# Results: band gaps of crystals that contain yttrium

The table below lists the band gaps of 10 crystals that contain yttrium, as calculated with LDA in FLEUR. Prior to these calculations, the structures had been relaxed using PBE. Mean atomic masses were derived from the formulas and are not outputs of the calculations.

```
crystal	structure	mean atomic mass (u)	band gap (eV)
LiYTeO	P3m1	59.86	0.158
GdY2SbC	P4/mmm	93.77	0.000
YP	rock salt	59.94	0.000
YCu2SiGe	I4mm	63.34	0.000
LiYSO	P3m1	35.98	1.985
LaYAl2O6	P4/mmm	37.78	3.053
Y3SbC	Pm-3m	80.10	0.000
LiYSeO	P3m1	47.70	1.292
YZn	CsCl type	77.14	0.000
LaYO3	P3m1	55.16	3.900
```

Descending the group for the exchanged element (LiYSO 1.985 eV, LiYSeO 1.292 eV, LiYTeO 0.158 eV), each step lowers the band gap. In general, the mean atomic mass is lower where the band gap is larger. A counterexample is LaYO3, whose band gap (3.900 eV) is larger than that of LiYSO (1.985 eV) but whose mean atomic mass (55.16 u) is higher than the value for LiYSO (35.98 u).